Outward shift of the neighbours, maximum shift of a host atom and defect formation energy of point defects in crystals that contain cadmium

The table below lists the outward shift of the neighbours, maximum shift of a host atom and defect formation energy of 11 point defects in crystals that contain cadmium. All values were calculated with PET-OMAD-S in UPET.

```
crystal,crystal structure,defect,mean outward shift of neighbours (Å),max. shift of a host atom (Å),defect formation energy (eV)
KCdCl3,cubic perovskite,"Cd vacancy, cell of 39 atoms",0.09,0.372,3.675
ZnCd3SeS3,P3m1,"S vacancy (site 3 of 3), cell of 31 atoms",-0.27,0.466,2.940
Cd2Rh,P4/mmm,"Rh-on-Cd antisite, −0.8% biaxial strain in the (001) plane, cell of 24 atoms",-0.12,0.310,2.374
Cd4HgS5,R3m,"S vacancy (site 3 of 5), cell of 29 atoms",-0.29,1.046,2.098
SrCd2Sb2,P-3m1,"Sb vacancy, cell of 29 atoms",-0.16,0.522,1.864
CdPbTe2,R-3m,"Te-on-Pb antisite, cell of 28 atoms",-0.06,0.066,1.135
Zn5Cd,P-6m2,"Zn vacancy (site 2 of 3), cell of 23 atoms",-0.07,0.162,0.321
CdAg,CsCl type,"Ag-on-Cd antisite, cell of 32 atoms",-0.02,0.018,0.043
MgZnCdTe3,P3m1,"Zn-on-Cd antisite, cell of 24 atoms",-0.13,0.145,-0.040
Zn3BeCd4Te8,Pm,"Zn-on-Cd antisite (site 2 of 4), cell of 32 atoms",-0.13,0.155,-0.104
MgCdSeS,Pmm2,"S-on-Se antisite, cell of 32 atoms",-0.09,0.102,-0.285
```

As a rule, crystals with a higher defect formation energy also have a larger maximum shift of a host atom, though the rule does not hold in every case. We can see an exception when we compare the Cd vacancy in KCdCl3 with the S vacancy in Cd4HgS5. The Cd vacancy in KCdCl3 has the higher defect formation energy (3.675 eV against 2.098 eV), and yet its maximum shift of a host atom of 0.372 Å is smaller than the 1.046 Å of the S vacancy in Cd4HgS5.

Likewise, the Te-on-Pb antisite in CdPbTe2 and the Zn-on-Cd antisite in Zn3BeCd4Te8 do not fit the tendency. The defect formation energy of the Te-on-Pb antisite in CdPbTe2 (1.135 eV) is higher than that of the Zn-on-Cd antisite in Zn3BeCd4Te8 (−0.104 eV), while the maximum shift of a host atom of the Te-on-Pb antisite in CdPbTe2 (0.066 Å) is smaller than the maximum shift of a host atom of the Zn-on-Cd antisite in Zn3BeCd4Te8 (0.155 Å). Of all the crystals in the table, the Cd vacancy in KCdCl3 has the highest defect formation energy, at 3.675 eV, and the S-on-Se antisite in MgCdSeS has the lowest defect formation energy, at −0.285 eV. The 3 crystals that contain tellurium have a mean defect formation energy of 0.330 eV, while the rest have a mean of 1.629 eV. For these defects, which are all neutral, the energies are based on exchanging atoms with the pure elements.